Below you'll find mean nearest-neighbour distance and Young's modulus for 9 crystals of space group Amm2 that contain rhenium. These are calculated values. I used UPET 0.3.1 with PET-OMat-S. The mean atomic mass only depends on the formula. It isn't one of the calculated values.

\begin{tabular}{lrrr}
\hline
crystal & mean nearest-neighbour distance (Å) & mean atomic mass (u) & Young's modulus (GPa) \\
\hline
TaReMoP3 & 2.470 & 92.7 & 301.6 \\
Y2Re4GeSnC2 & 2.243 & 113.8 & 144.4 \\
Y2GaRe4GeC2 & 2.227 & 108.9 & 164.4 \\
Co3Pt2Re3 & 2.596 & 140.7 & 306.6 \\
Y2Re4SiGeC2 & 2.217 & 104.7 & 191.3 \\
Cr3Pt2Re3 & 2.556 & 138.1 & 292.6 \\
LaYRe4Si2C2 & 2.229 & 105.3 & 183.9 \\
TaRe2WP4 & 2.456 & 107.6 & 285.1 \\
Fe3Pt2Re3 & 2.571 & 139.5 & 289.2 \\
\hline
\end{tabular}

Crystals with a higher Young's modulus mostly have a larger mean nearest-neighbour distance as well. It's a tendency, not a rule. Y2Re4SiGeC2 and Y2Re4GeSnC2 go against this. Y2Re4SiGeC2 has the higher Young's modulus of the two (191.3 GPa against 144.4 GPa), but its mean nearest-neighbour distance is smaller: 2.217 Å against 2.243 Å. Likewise for TaReMoP3 and Fe3Pt2Re3. For TaReMoP3 the Young's modulus is 301.6 GPa, for Fe3Pt2Re3 it is 289.2 GPa. So TaReMoP3 has the higher Young's modulus. But the mean nearest-neighbour distance of TaReMoP3 (2.470 Å) is smaller than that of Fe3Pt2Re3 (2.571 Å). The mean Young's modulus is 171.0 GPa for the 4 crystals that contain carbon. For all others it is 295.0 GPa. Co3Pt2Re3 has the highest Young's modulus, at 306.6 GPa. Y2Re4GeSnC2 has the lowest, at 144.4 GPa.